### Calculated elastic constant C33, elastic constant C12, mean nearest-neighbour distance and Young's modulus for crystals of four elements

The table below gives elastic constant C33, elastic constant C12, mean nearest-neighbour distance and Young's modulus for 13 crystals of four elements, all calculated with MACE-MPA-0 using MACE 0.3.16.

```
crystal      structure  C33 (GPa)  C12 (GPa)  mean nearest-neighbour distance (Å)  Young's modulus (GPa)
Ba3ZnP2O        P4/mmm        124         19                                2.509                  35.08
Al2GaIn4Sb7        R3m         84         30                                2.755                  51.70
MgGeSeC            R3m         96         51                                2.126                  37.26
AlGa4P2N3          R3m        250         51                                2.063                 131.04
Si6GePb2C7        P3m1        172         68                                2.012                  78.04
BaCu2B2O6       I4/mcm         40         87                                1.618                  58.89
ZrSi5Ge2C4          R3        232         96                                2.002                 134.31
Mn2Pt3Ir3B2       P4mm        387        124                                2.216                 138.97
Fe4Co4CN        P4/mmm        329        136                                2.017                 258.41
CoNiIrSi6         P3m1        264        139                                2.337                 122.88
Co3WSi3Ge           R3        363        140                                2.363                 233.93
Hf2Ti2VN5       I4/mmm        384        193                                2.080                 306.05
HfTaNb2N4         R-3m        347        237                                2.213                 219.65
```

Mean nearest-neighbour distance ranges from 1.618 Å for BaCu2B2O6 up to 2.755 Å for Al2GaIn4Sb7. In this set, mean nearest-neighbour distance and Young's modulus do not seem to be related in any clear way.

Keep in mind that some of these crystals exist only on paper. Whether all of them can be made is not something these calculations show.